The table below lists the densities of states near the Fermi level of 9 crystals of four elements, as calculated with revTPSS in VASP 6.6.1. The calculations were performed on structures that had been relaxed beforehand with rev-vdW-DF2. It should be kept in mind that the mean atomic mass follows from the composition and was not calculated.

<table>
<tr><th>crystal</th><th>DOS within 0.2 eV of the Fermi level (states/eV per atom)</th><th>mean atomic mass (u)</th></tr>
<tr><td>InB3P2N2 (P3m1)</td><td>0.219</td><td>29.65</td></tr>
<tr><td>AlBSbN (P3m1)</td><td>0.262</td><td>43.39</td></tr>
<tr><td>Ni2SBr2O (Pmm2)</td><td>0.403</td><td>54.21</td></tr>
<tr><td>Ni2SCl2O (Pmm2)</td><td>0.411</td><td>39.39</td></tr>
<tr><td>GaInGe2Te5 (P3m1)</td><td>0.321</td><td>107.53</td></tr>
<tr><td>AlBPN (P3m1)</td><td>0.124</td><td>20.69</td></tr>
<tr><td>Cd4SnTe4S (R3m)</td><td>0.212</td><td>111.08</td></tr>
<tr><td>VWSe2S2 (P3m1)</td><td>0.237</td><td>76.14</td></tr>
<tr><td>TiW2Se3S3 (P3m1)</td><td>0.346</td><td>83.18</td></tr>
</table>

From these data, no systematic connection between mean atomic mass and density of states near the Fermi level can be identified.